Calculated values of effective electron mass, minimum direct gap and mean nearest-neighbour distance for crystals of space group Pmm2

The following table contains calculated effective electron mass, minimum direct gap and mean nearest-neighbour distance for 10 crystals of space group Pmm2. The calculations were done with PBEsol in VASP 6.6.1.

| crystal | electron mass (mₑ) | minimum direct gap (eV) | mean nearest-neighbour distance (Å) |
|---|---|---|---|
| Ta2O5 | 0.560 | 2.63 | 1.9339 |
| Ca2In2O5 | 0.272 | 1.35 | 2.0789 |
| NaZr2BiO6 | 0.504 | 3.37 | 2.1082 |
| Ba3SrSn4O12 | 0.268 | 1.19 | 2.1903 |
| Al2GaBP4 | 0.416 | 0.70 | 2.2410 |
| Ga3AlAs4 | 0.048 | 0.75 | 2.4518 |
| Al5Sb3Te3 | 0.195 | 0.81 | 2.6281 |
| Mg2Cd2Te3S | 0.135 | 1.09 | 2.6374 |
| MgZn5Te6 | 0.097 | 1.34 | 2.6402 |
| KCuAgI3 | 0.203 | 1.52 | 2.8335 |

The mean nearest-neighbour distance ranges from 1.9339 Å for Ta2O5 to 2.8335 Å for KCuAgI3. As a rule, though with some exceptions, I find a smaller mean nearest-neighbour distance for crystals whose effective electron mass is larger. For KCuAgI3 and Ga3AlAs4, the trend is reversed: KCuAgI3 has the larger effective electron mass of the two (0.203 mₑ and 0.048 mₑ), but the mean nearest-neighbour distance of KCuAgI3 (2.8335 Å) is larger than that of Ga3AlAs4 (2.4518 Å).

These calculations do not show whether all of these crystals can be made. Some of them exist only on paper.